Ionisation energy, minimum direct gap and electron affinity for films that contain indium

The following 15 films that contain indium are listed with their ionisation energy, minimum direct gap and electron affinity, as calculated in VASP 6.6.1 with PW91. The calculations use structures relaxed earlier with PBEsol.

| crystal | crystal structure | film | ionisation energy (eV) | minimum direct gap (eV) | electron affinity (eV) |
|---|---|---|---|---|---|
| Ba9GaIn2N9(0001) | – | 8 Å, In at the surface | 3.066 | 0.85 | 2.4 |
| ScInN2(11-20) | P3m1 | 5.3 Å | 4.456 | 1.17 | 3.5 |
| CaIn2P2(11-20) | P6_3/mmc | 8.0 Å | 3.962 | 0.58 | 3.6 |
| GaInSb2(11-20) | P3m1 | 8.9 Å | 4.790 | 1.12 | 3.9 |
| GaInSbAs(11-20) | R3m | 8.6 Å | 4.772 | 0.82 | 4.0 |
| Al2Ga3InSb6(10-10) | P31m | 19.7 Å | 4.610 | 0.61 | 4.0 |
| In3SbP2(100) | I-4m2 | 8.6 Å | 4.722 | 0.72 | 4.0 |
| In3SbAsP(010) | Imm2 | 8.7 Å | 4.713 | 0.68 | 4.0 |
| AlIn2P3(010) | Imm2 | 18.2 Å | 5.325 | 1.52 | 4.1 |
| InAs(110) | zinc blende | 10.8 Å | 4.887 | 0.67 | 4.2 |
| InAlN2(110) | I-42d | 6.6 Å | 5.291 | 1.34 | 4.3 |
| GaIn2As3(100) | I-4m2 | 6.3 Å | 4.885 | 0.76 | 4.6 |
| AgInTe2(11-20) | R3m | 6.9 Å | 5.046 | 0.41 | 4.6 |
| GaInAs2(11-20) | R3m | 6.2 Å | 4.978 | 0.68 | 4.7 |
| AlInCO(11-20) | P3m1 | 8.7 Å | 4.847 | 0.32 | 4.7 |

Of the crystals listed, AlIn2P3(010) has the highest ionisation energy and Ba9GaIn2N9(0001) the lowest. Crystals with a larger electron affinity mostly have a higher ionisation energy as well. Compare AlInCO(11-20) and AlIn2P3(010): electron affinity 4.7 eV against 4.1 eV, ionisation energy 4.847 eV against 5.325 eV. Here the larger electron affinity comes with an ionisation energy that is lower. Crystals that contain nitrogen (3 of them) average 4.271 eV in ionisation energy. The remaining crystals average 4.795 eV.